# Calculated minimum direct gap, effective hole mass and effective electron mass of crystals of two elements

Using LDA in ABINIT, the minimum direct gap, effective hole mass and effective electron mass were calculated for 9 crystals of two elements, and these values make up the table below. These calculations start from crystal structures which had been relaxed with PBEsol beforehand. The mean atomic mass in the table is not a result of the calculations, since it follows directly from the chemical formula.

```
crystal            minimum direct gap (eV)  mean atomic mass (u)  hole mass (mₑ)  electron mass (mₑ)
GaP (zinc blende)                     1.67                  50.3            0.20               0.313
SnC (P6_3mc)                          0.93                  65.4            0.23               0.094
CuI (zinc blende)                     1.07                  95.2            0.35               0.134
BN (zinc blende)                      8.79                  12.4            0.53               0.386
Cs3Sb (Fm-3m)                         1.04                 130.1            0.63               0.147
Li3P (P6_3/mmc)                       2.03                  12.9            0.66               0.286
BaSe3 (P-42_1m)                       0.95                  93.6            0.66               0.341
BaS3 (P-42_1m)                        1.26                  58.4            0.73               0.518
CaF2 (fluorite)                       7.33                  26.0            1.90               0.548
```

The effective electron mass ranges from 0.094 mₑ for SnC, which has the smallest effective electron mass, up to 0.548 mₑ for CaF2, which has the largest effective electron mass. The effective electron mass and the effective hole mass appear to be linked, since a larger effective electron mass generally comes with a larger effective hole mass in this set. An example that breaks the trend is BN, whose effective electron mass of 0.386 mₑ is larger than the 0.286 mₑ of Li3P, but whose effective hole mass of 0.53 mₑ is smaller than the 0.66 mₑ of Li3P.